Consider the 12 crystals of space group P2_1/m that contain silicon in the table below, whose density, mean nearest-neighbour distance and lattice parameter b have been obtained from SevenNet-l3i5 calculations run in SevenNet.

```
crystal,density (g/cm³),mean nearest-neighbour distance (Å),b (Å)
WMoSi4,7.9,2.60,4.5616
Hf2NiPtSi2,11.9,2.49,3.8375
Nb2NiPtSi2,9.4,2.44,3.7499
Pt2SiGe,12.5,2.47,3.6616
PdPtSi2,9.7,2.44,3.5573
VCo2NiSi2,6.8,2.31,3.5361
Pd2SiGe,8.2,2.49,3.5353
PdIrSi2,9.9,2.43,3.4645
Ni2SiGe,7.0,2.32,3.4083
CoPdSi2,6.9,2.32,3.1941
SiGeSnN4,4.9,1.82,3.1539
Si2GeN4,3.9,1.76,2.9844
```

As a rule, though not without exceptions, a larger lattice parameter b goes together with a larger mean nearest-neighbour distance in this table. Nb2NiPtSi2 and Pd2SiGe go against this tendency. Nb2NiPtSi2 has the larger lattice parameter b (3.7499 Å against 3.5353 Å), yet its mean nearest-neighbour distance is smaller: 2.44 Å against 2.49 Å. The lattice parameter b ranges from 2.9844 Å for Si2GeN4 up to 4.5616 Å for WMoSi4.